Calculated density of states near the Fermi level and lattice parameter a of crystals with the cubic perovskite structure

All the values in the table below come from calculations, not measurements: PBEsol in the unnamed code was used to work out the density of states near the Fermi level and lattice parameter a of 10 crystals with the cubic perovskite structure.

| crystal | DOS within 0.2 eV of the Fermi level (states/eV per atom) | a (Å) |
|---|---|---|
| RbWO3 | 0.20 | 3.956 |
| CaNiH3 | 0.17 | 3.478 |
| SrTaO3 | 0.22 | 4.018 |
| CaSbO3 | 0.14 | 4.138 |
| BaScO3 | 1.08 | 4.144 |
| LaCoO3 | 0.82 | 3.780 |
| BiFeO3 | 0.52 | 3.796 |
| BaTaO3 | 0.23 | 4.070 |
| LaVO3 | 0.54 | 3.839 |
| CaVO3 | 0.30 | 3.755 |

Sorting the table by lattice parameter a does not put the density of states near the Fermi level into any recognisable order. The lattice parameter a ranges from 3.478 Å for CaNiH3 up to 4.144 Å for BaScO3.